# Computed density of states near the Fermi level and degree of spin polarisation near the Fermi level for crystals of space group R-3m

The table lists the calculated density of states near the Fermi level and degree of spin polarisation near the Fermi level of 10 crystals of space group R-3m, obtained with PW91 in SIESTA. All crystal structures were relaxed beforehand with PBEsol.

```
crystal    DOS within 0.2 eV of the Fermi level (states/eV per atom)  degree of spin polarisation (%)
Fe2Co3Ni3                                                      1.385                            78.16
Fe2Co3Pt3                                                      0.969                            67.60
Fe2Co3Pd3                                                      0.959                            71.67
CoRh                                                           1.460                            23.71
FeNi                                                           0.819                            59.30
Al3Co2Ni2                                                      1.068                            46.22
Mn3Fe2Co3                                                      1.247                            30.76
TaCrC2                                                         0.428                            28.19
Fe2Ni2AsP                                                      1.019                            60.17
NiPt                                                           1.442                            66.73
```

The degree of spin polarisation near the Fermi level ranges from 23.71 % for CoRh to 78.16 % for Fe2Co3Ni3. The degree of spin polarisation near the Fermi level and the density of states near the Fermi level show no clear relation in this table.

A pair with similar degree of spin polarisation near the Fermi level but clearly different density of states near the Fermi level is Fe2Co3Pt3 (67.60 %, 0.969 states/eV per atom) and NiPt (66.73 %, 1.442 states/eV per atom). For Fe2Co3Ni3 78.16 %, Fe2Co3Pd3 71.67 %, Fe2Co3Pt3 67.60 %, where only one element changes down a group, each step decreases the degree of spin polarisation near the Fermi level. The 6 crystals that contain iron have a mean degree of spin polarisation near the Fermi level of 61.28 %, the others one of 41.21 %.